# Crystals of four elements: effective hole mass, density and band gap

The table lists effective hole mass, density and band gap for 9 crystals of four elements. All values were calculated with r2SCAN in VASP.

```
crystal     structure  hole mass (mₑ)  density (g/cm³)  band gap (eV)
LaScAlN3         P3m1             0.6            5.629           0.30
Al3Ga2Sb4P        R3m             0.1            4.486           0.37
YSc2AlN4        I-4m2             0.4            4.646           0.83
LaAlInN3         P3m1             0.7            6.911           0.87
HfCdCu2S4       I-42m             1.4            5.383           1.46
LaZnPO           R-3m             0.4            5.653           1.46
Mg2Zn5CdO8         P1             0.8            5.172           1.54
Cs3Cd2PbF9      P-3m1             1.1            5.706           3.85
HfSi3PbO9       P-6c2             1.2            5.334           4.09
```

Crystals with a larger effective hole mass mostly have a larger band gap as well. HfCdCu2S4 and Cs3Cd2PbF9 go against this: HfCdCu2S4 has the larger effective hole mass of the two (1.4 mₑ against 1.1 mₑ), yet its band gap is smaller, 1.46 eV against 3.85 eV. The mean band gap is 0.59 eV among the 4 crystals that contain aluminium and 2.48 eV among the others. The largest band gap in the table belongs to HfSi3PbO9, at 4.09 eV, and the smallest to LaScAlN3, at 0.30 eV.